For 11 crystals of three elements, the table gives the volume per atom and formation energy. These are calculated values, obtained with PET-OMAD-S in UPET. Note the difference in origin: the mean atomic mass follows from the formula, while the other values were calculated.

<table>
<tr><th>crystal</th><th>structure</th><th>mean atomic mass (u)</th><th>volume per atom (Å³)</th><th>formation energy (eV/atom)</th></tr>
<tr><td>Si5GeN8</td><td>I-4</td><td>23.2</td><td>9.89</td><td>−1.00</td></tr>
<tr><td>TiNbC2</td><td>R-3m</td><td>41.2</td><td>10.45</td><td>−0.82</td></tr>
<tr><td>V3In3N8</td><td>P-6</td><td>43.5</td><td>14.73</td><td>−0.31</td></tr>
<tr><td>Ga2InP3</td><td>Cmc2_1</td><td>57.9</td><td>21.78</td><td>−0.33</td></tr>
<tr><td>TaNb3C4</td><td>Pm-3m</td><td>63.5</td><td>11.00</td><td>−0.64</td></tr>
<tr><td>SiGeSn</td><td>P3m1</td><td>73.1</td><td>25.44</td><td>0.10</td></tr>
<tr><td>TaW2Si6</td><td>Fmmm</td><td>79.7</td><td>13.70</td><td>−0.46</td></tr>
<tr><td>ScAuSi</td><td>P-62m</td><td>90.0</td><td>16.97</td><td>−0.84</td></tr>
<tr><td>TaSiGe</td><td>P3_212</td><td>93.9</td><td>15.06</td><td>−0.43</td></tr>
<tr><td>Ta2AgRu</td><td>I4/mmm</td><td>142.7</td><td>15.99</td><td>0.07</td></tr>
<tr><td>LiZnPt6</td><td>P4/mmm</td><td>155.3</td><td>14.24</td><td>−0.36</td></tr>
</table>

- The formation energy ranges from −1.00 eV/atom for Si5GeN8 up to 0.10 eV/atom for SiGeSn.
- On the whole, the volume per atom is larger where the formation energy is higher, although this is a tendency and not a strict rule.
- One exception: LiZnPt6 has a higher formation energy than ScAuSi (−0.36 eV/atom against −0.84 eV/atom), while its volume per atom is smaller (14.24 Å³ against 16.97 Å³).
- Ta2AgRu and Ga2InP3 also go against the tendency. Although Ta2AgRu has the higher formation energy (0.07 eV/atom compared with −0.33 eV/atom), its volume per atom (15.99 Å³) is smaller than that of Ga2InP3 (21.78 Å³).